### Crystals that contain indium: band gaps

Values for band gaps of 19 crystals that contain indium come from HSE03 calculations run in VASP 6.6.1. All structures had been relaxed with PBE before these runs. Only the mean atomic mass is not a calculated value. It follows from the formula.

| crystal | structure | mean atomic mass (u) | band gap (eV) |
|---|---|---|---|
| Sc2Al2GaInN6 | Amm2 | 34.4 | 1.639 |
| AlIn3P4 | Amm2 | 61.9 | 1.554 |
| In5As2N3 | I-4m2 | 76.6 | 0.000 |
| In2CuAgS4 | I-4 | 66.2 | 0.964 |
| InP | I-4m2 | 72.9 | 0.975 |
| AlInS3 | P6_3/mmc | 47.6 | 1.746 |
| GaInSb2 | P3m1 | 107.0 | 0.000 |
| Al2In2SbAs2P | Pmm2 | 73.3 | 0.959 |
| TiIn3O6 | R3 | 48.8 | 0.000 |
| AlGa2InP4 | Pm | 50.6 | 1.738 |
| AlIn3O6 | R3 | 46.7 | 2.901 |
| Ga2In3As5 | I-4m2 | 85.9 | 0.202 |
| AlInP2 | Cm | 50.9 | 2.250 |
| AlIn3Sb4 | P3m1 | 107.3 | 0.304 |
| In4Sb3P | P-43m | 106.9 | 0.000 |
| ScGa2InO6 | P-3m1 | 39.5 | 3.273 |
| LuInO3 | Pnma | 67.6 | 3.724 |
| ScAlInN3 | I4mm | 38.1 | 1.785 |
| In4SbAs2P | Pmm2 | 95.2 | 0.000 |

Crystals with a larger band gap mostly have a lower mean atomic mass. An exception: LuInO3 has a larger band gap than Sc2Al2GaInN6 (3.724 eV, 1.639 eV), and still its mean atomic mass is higher (67.6 u, 34.4 u). InP and TiIn3O6 also break the trend: InP has the larger band gap (0.975 eV against 0.000 eV), yet its mean atomic mass is higher (72.9 u against 48.8 u). The 4 crystals that contain oxygen have a mean band gap of 2.474 eV, the others 0.941 eV.